**Films that contain gallium: calculated electron affinity, minimum direct gap and ionisation energy**

For 11 films that contain gallium, the electron affinity, minimum direct gap and ionisation energy were obtained from PBE+D3(BJ) calculations in GPAW and are collected in the following table. All calculations were performed on geometries previously relaxed with PBEsol.

```
crystal,crystal structure,film,electron affinity (eV),minimum direct gap (eV),ionisation energy (eV)
Ga2O3(100),C2/m,17.9 Å,4.965,2.20,7.2
GaAlAs2(11-20),R3m,6.0 Å,4.933,0.42,5.2
AlGaO3(11-20),R3c,9.8 Å,4.743,2.32,7.1
GaInN2(11-20),P3m1,8.4 Å,4.601,0.79,5.4
Al3GaO6(11-20),R-3,7.3 Å,4.298,3.00,7.3
GaSb(10-10),wurtzite,11.2 Å,4.013,0.68,4.5
AlGaInSb3(010),Imm2,4.4 Å,3.988,0.86,4.8
Ga2AsP(010),Cm,11.7 Å,3.897,1.63,5.2
Ga2InAs2P(100),I-4m2,8.1 Å,3.880,1.13,4.8
AlGaSbP(11-20),P3m1,8.2 Å,3.818,1.30,5.1
GaAlN2(11-20),P3m1,9.4 Å,3.414,2.41,5.8
```

The minimum direct gap ranges from 0.42 eV for GaAlAs2(11-20) to 3.00 eV for Al3GaO6(11-20). In most cases, the ionisation energy is higher where the minimum direct gap is larger. A deviation is observed for AlGaInSb3(010) compared with GaAlAs2(11-20). Its minimum direct gap is larger (0.86 eV against 0.42 eV), but its ionisation energy (4.8 eV) is lower than that of GaAlAs2(11-20) (5.2 eV). The trend is not followed by AlGaSbP(11-20) and GaInN2(11-20) either. With 1.30 eV, AlGaSbP(11-20) has the larger minimum direct gap of the two (compared with 0.79 eV for GaInN2(11-20)), but its ionisation energy of 5.1 eV is lower than that of GaInN2(11-20), 5.4 eV. A mean minimum direct gap of 2.51 eV is obtained for the 3 crystals that contain oxygen, and one of 1.15 eV for the remaining crystals.